Table of change in volume per atom and distance to the site's neighbours for lead-doped crystals that contain tellurium

For 15 lead-doped crystals that contain tellurium, the change in volume per atom and distance to the site's neighbours were calculated with PBEsol in VASP and are given in the table.

\begin{tabular}{lrrrr}
\hline
crystal & crystal structure & defect & change in volume (\%) & mean distance to neighbours (Å) \\
\hline
NiTe2 & CdI2 type & Pb-doped, cell of 27 atoms & 6.229 & 2.92 \\
ScCuTeS & Pmm2 & Pb-doped, cell of 32 atoms & 4.045 & 2.66 \\
AlCuTe2 & R-3m & Pb-doped, cell of 28 atoms & 3.933 & 3.02 \\
GaAgTe2 & I-42d & Pb-doped, cell of 32 atoms & 3.646 & 3.07 \\
KLiTe & P4/nmm & Pb-doped, +1.5\% biaxial strain in the (001) plane, cell of 24 atoms & 3.395 & 3.15 \\
AlInTe3 & R-3 & Pb-doped, cell of 30 atoms & 2.763 & 3.06 \\
AuSbTe2 & R3m & Pb-doped, cell of 28 atoms & 2.676 & 3.08 \\
AlAgTe2 & P3m1 & Pb-doped, cell of 36 atoms & 2.321 & 3.03 \\
ZrTe & NiAs type & Pb-doped, cell of 36 atoms & 2.310 & 3.07 \\
GaInTe2 & R-3m & Pb-doped, cell of 28 atoms & 1.300 & 3.13 \\
Sb4Te3S3 & P1 & Pb-doped, cell of 30 atoms & 1.156 & 3.06 \\
SbTe2 & CdI2 type & Pb-doped, cell of 27 atoms & 0.622 & 3.15 \\
SnTe & I4/mmm & Pb-doped, +1\% biaxial strain in the (001) plane, cell of 32 atoms & 0.271 & 3.20 \\
La4InTe3 & I4/mmm & Pb-doped, cell of 32 atoms & 0.176 & 3.22 \\
InMo3Te3 & P6\_3/m & Pb-doped, cell of 28 atoms & -1.058 & 3.45 \\
\hline
\end{tabular}

The change in volume per atom mostly decreases as the distance to the site's neighbours increases. An exception is Pb-doped KLiTe: its distance to the site's neighbours is larger than that of Pb-doped Sb4Te3S3 (3.15 Å against 3.06 Å), yet its change in volume per atom is larger (3.395 % against 1.156 %).